The following table reports calculated outward shift of the neighbours, density of states near the Fermi level and maximum shift of a host atom for 10 point defects in crystals that contain hafnium, obtained with r2SCAN in VASP.

| crystal | crystal structure | defect | mean outward shift of neighbours (Å) | DOS within 0.4 eV of the Fermi level (states/eV per atom) | max. shift of a host atom (Å) |
|---|---|---|---|---|---|
| ZrHfBe10 | P6/mmm | Hf-on-Be antisite (site 2 of 3), cell of 36 atoms | 0.194 | 0.25 | 0.2 |
| ZrHfN2 | P-6m2 | N vacancy, cell of 35 atoms | 0.028 | 0.27 | 0.1 |
| Hf2Cu | I4/mmm | Hf-on-Cu antisite, cell of 27 atoms | 0.025 | 0.77 | 0.1 |
| Hf8N5 | P-4m2 | N vacancy (site 1 of 4), cell of 25 atoms | 0.034 | 0.49 | 0.1 |
| HfTiCN | I-4m2 | N vacancy (next to 4 Hf and 2 Ti), cell of 31 atoms | 0.052 | 0.29 | 0.1 |
| Hf2InC | P6_3/mmc | Hf-on-In antisite, cell of 32 atoms | 0.004 | 0.37 | 0.1 |
| ZrHf3N4 | P4/mmm | Zr-on-Hf antisite (site 2 of 2), cell of 32 atoms | 0.042 | 0.31 | 0.0 |
| Hf4TaC5 | I4/m | Ta-on-Hf antisite, cell of 30 atoms | -0.036 | 0.18 | 0.0 |
| HfWCN | P3m1 | N vacancy, cell of 35 atoms | 0.025 | 0.39 | 0.0 |
| HfTa2C3 | P-3m1 | Ta-on-Hf antisite, cell of 24 atoms | -0.029 | 0.29 | 0.0 |

The density of states near the Fermi level does not follow the outward shift of the neighbours in any clear way across the table. The highest density of states near the Fermi level in the table belongs to the Hf-on-Cu antisite in Hf2Cu (0.77 states/eV per atom) and the lowest density of states near the Fermi level to the Ta-on-Hf antisite in Hf4TaC5 (0.18 states/eV per atom).